Table of density of states near the Fermi level, outward shift of the neighbours, maximum shift of a host atom and defect formation energy for platinum vacancies

Listed below are 8 platinum vacancies with their density of states near the Fermi level, outward shift of the neighbours, maximum shift of a host atom and defect formation energy. These are calculated values, obtained with PBEsol in VASP 6.6.1.

```
crystal     crystal structure                                      defect  DOS within 0.4 eV of the Fermi level (states/eV per atom)  mean outward shift of neighbours (Å)  max. shift of a host atom (Å)  defect formation energy (eV)
BaPtAs                  P2_13                Pt vacancy, cell of 23 atoms                                                      0.447                                −0.019                          0.070                          1.44
Al6Pt3Ir                 P3m1  Pt vacancy (site 1 of 3), cell of 29 atoms                                                      0.268                                −0.006                          0.082                          3.00
Al3Pt2                  P-3m1                Pt vacancy, cell of 29 atoms                                                      0.226                                −0.018                          0.091                          0.69
PtRu2                    Immm                Pt vacancy, cell of 26 atoms                                                      0.957                                −0.033                          0.121                          2.74
TiPt                     Pmma                Pt vacancy, cell of 31 atoms                                                      1.026                                −0.031                          0.122                          1.45
LiCdPtSn                F-43m                Pt vacancy, cell of 31 atoms                                                      0.258                                −0.082                          0.144                          1.76
Ti2NiPtSi2             Pmn2_1                Pt vacancy, cell of 23 atoms                                                      0.588                                −0.066                          0.255                          3.01
PdPtSi                   Amm2  Pt vacancy (4-fold site), cell of 26 atoms                                                      0.216                                −0.067                          0.366                          1.29
```

There is a general tendency for the outward shift of the neighbours to be smaller where the maximum shift of a host atom is larger. An exception can be seen in the Pt vacancy in Al6Pt3Ir, whose maximum shift of a host atom (0.082 Å) is larger than that of the Pt vacancy in BaPtAs (0.070 Å), while its outward shift of the neighbours (−0.006 Å) is larger than that of the Pt vacancy in BaPtAs (−0.019 Å). The largest outward shift of the neighbours belongs to the Pt vacancy in Al6Pt3Ir (−0.006 Å), and the smallest outward shift of the neighbours to the Pt vacancy in LiCdPtSn (−0.082 Å).

For clarity, the defects carry no charge, and the energies assume that atoms are exchanged with the pure elements.